For 6 crystals of space group Immm that contain carbon we calculated lattice parameter b, mean nearest-neighbour distance and density of states near the Fermi level with PBEsol, using GPAW, and collected the results in the table. Mean atomic masses are listed for reference. They follow from the formula alone.

```
crystal    mean atomic mass (u)  b (Å)  mean nearest-neighbour distance (Å)  DOS within 0.2 eV of the Fermi level (states/eV per atom)
Zr2Hf3C5                  77.80   4.63                                 2.31                                                       0.14
Ta2NbV2C5                 61.67   4.35                                 2.15                                                       0.44
Ti2Nb3CN4                 44.25   4.32                                 2.15                                                       0.42
Sc3RhC4                   35.73   4.46                                 1.87                                                       0.35
Sc3FeC4                   29.84   4.31                                 1.86                                                       0.37
Ta4WC5                    96.77   4.42                                 2.20                                                       0.37
```

Zr2Hf3C5 tops the table in lattice parameter b with 4.63 Å, while Sc3FeC4 comes last with 4.31 Å. In most pairs, the crystal with the larger lattice parameter b has the lower density of states near the Fermi level. Ta2NbV2C5 and Sc3FeC4 go against this. The lattice parameter b is 4.35 Å for Ta2NbV2C5 and 4.31 Å for Sc3FeC4, while the density of states near the Fermi level is 0.44 states/eV per atom for Ta2NbV2C5 and 0.37 states/eV per atom for Sc3FeC4, so Ta2NbV2C5 has the higher density of states near the Fermi level despite its larger lattice parameter b.